In this example, SIESTA and WC were used to calculate the maximum atomic spin moment and maximum gap near the Fermi level for 6 point defects in crystals that contain lanthanum, and the results are collected in the table below. For the geometry, the structures were taken as relaxed earlier with PBEsol.

```
crystal	crystal structure	defect	max. spin moment of an atom (μB)	max. gap near the Fermi level (eV)
Ba2LaTaO6	R-3	Hf-doped, cell of 40 atoms	0.12	3.6
SrLaGaO4	Imm2	Sr vacancy, −1.5% biaxial strain in the (100) plane, cell of 34 atoms	0.53	3.5
LaYNb2O8	C2	La-on-Nb antisite (site 1 of 2), cell of 24 atoms	0.37	3.4
La2O3	P-3m1	V-doped, cell of 45 atoms	1.74	2.7
LaTaO4	P2_1/c	Ta vacancy, cell of 23 atoms	0.37	2.4
LaFeBi2O6	R3	Fe-on-Bi antisite (site 1 of 2), cell of 30 atoms	3.98	0.6
```

Next, compare maximum atomic spin moment and maximum gap near the Fermi level. In this table, a larger maximum atomic spin moment usually goes along with a smaller maximum gap near the Fermi level. Not every pair follows it. Compare the Sr vacancy in SrLaGaO4 and the Ta vacancy in LaTaO4: the maximum atomic spin moment of the Sr vacancy in SrLaGaO4 is 0.53 μB, that of the Ta vacancy in LaTaO4 is 0.37 μB, but for the maximum gap near the Fermi level we find 3.5 eV for the Sr vacancy in SrLaGaO4 and 2.4 eV for the Ta vacancy in LaTaO4, so the maximum gap near the Fermi level of the Sr vacancy in SrLaGaO4 is larger.